Here are 13 crystals that contain zinc. The columns show density, formation energy and band gap. These are calculated values. The method is PBE, and the program is the unnamed code. The mean atomic mass is not a calculated result. It follows from the formula.

```
crystal,structure,density (g/cm³),mean atomic mass (u),formation energy (eV/atom),band gap (eV)
MgZn3Sn2O8,R-3m,5.84,41.85,-1.60,0.7
Mg3ZnSe4,Pm-3m,4.59,56.77,-1.02,0.0
ZnCoO2,Cm,5.38,39.08,-1.01,0.0
MgZn2O3,Cm,4.58,33.84,-1.82,1.4
Y3ZnTlP4,P-43m,4.02,73.37,-0.83,1.1
MgZn2Si3N6,P31m,4.13,26.95,-0.56,0.9
VZnNi,Imm2,7.72,58.34,-0.06,0.0
MnZnS2,Cm,3.72,46.11,-0.72,1.3
BaCa3Zn2N4,Amm2,4.05,44.44,-0.54,0.4
MgZnCd2S4,Amm2,3.69,55.34,-0.85,1.8
La4ZnPdO8,C2/m,6.53,61.10,-2.56,0.2
ZnCo4Pb,P-6m2,10.22,84.72,0.42,0.0
Zn3Al5Au4,P-42m,8.27,93.24,-0.33,0.0
```

A higher density mostly goes with a smaller band gap. The link is not strict. La4ZnPdO8 and Mg3ZnSe4 break this trend. La4ZnPdO8 has the higher density of the two, 6.53 g/cm³ against 4.59 g/cm³. Yet its band gap is larger: 0.2 eV against 0.0 eV. The same kind of exception appears with MgZn2O3 and Y3ZnTlP4. MgZn2O3 has the higher density of the two. It has 4.58 g/cm³, and Y3ZnTlP4 has 4.02 g/cm³. The band gap of MgZn2O3 is nonetheless larger. MgZn2O3 has 1.4 eV, and Y3ZnTlP4 has 1.1 eV.

Measured band gaps are usually larger than those from PBE.